Crystals that contain boron: mean nearest-neighbour distance and density

The numbers below are calculated, not measured. They give mean nearest-neighbour distance and density for 16 crystals that contain boron, from optB88-vdW runs in CP2K. The mean atomic mass column comes straight from the formula, not from the calculations.

```
crystal	mean nearest-neighbour distance (Å)	density (g/cm³)	mean atomic mass (u)
Al3B5P4N4 (Cm)	1.7227	2.7	19.68
AlB7As2N6 (Pm)	1.6096	2.8	21.03
BP (zinc blende)	1.9727	2.9	20.89
AlB2 (P6/mmm)	1.9541	3.1	16.20
AlBN2 (P-4m2)	1.7033	3.3	16.45
CuBS2 (Amm2)	1.9515	3.6	34.62
Al3B5As4N4 (Cm)	1.7732	3.6	30.67
B6As (R-3m)	1.7862	3.6	19.97
Al2GaB3As3N3 (P-62m)	1.8875	3.6	35.24
AlBAsN (Cm)	1.7922	3.7	31.68
AlB7Sb8 (Pmm2)	2.2106	4.5	67.30
BSb (P6_3/mmc)	2.1649	4.6	66.28
InB4N5 (R3m)	1.6453	4.9	22.81
B4Sb2PN (R3m)	1.9402	4.9	41.47
Ga5BAs2N4 (P3m1)	1.9697	5.5	47.11
Sc3PbB (Pm-3m)	2.5307	5.7	70.58
```

The highest density in the table belongs to Sc3PbB (5.7 g/cm³). The lowest belongs to Al3B5P4N4 (2.7 g/cm³). If you sort by mean atomic mass, the density mostly rises along with it. A higher mean atomic mass tends to mean a higher density.

It doesn't hold for every pair. Al2GaB3As3N3 has a mean atomic mass of 35.24 u and InB4N5 one of 22.81 u. Still, the density of Al2GaB3As3N3 (3.6 g/cm³) is lower than that of InB4N5 (4.9 g/cm³). Volume per atom explains why Al2GaB3As3N3 is the less dense one. It is 16.350 Å³ for Al2GaB3As3N3 and 7.795 Å³ for InB4N5. This outweighs the heavier atoms of Al2GaB3As3N3. The mean density is 3.4 g/cm³ for the 8 crystals that contain aluminium. For all others it is 4.5 g/cm³.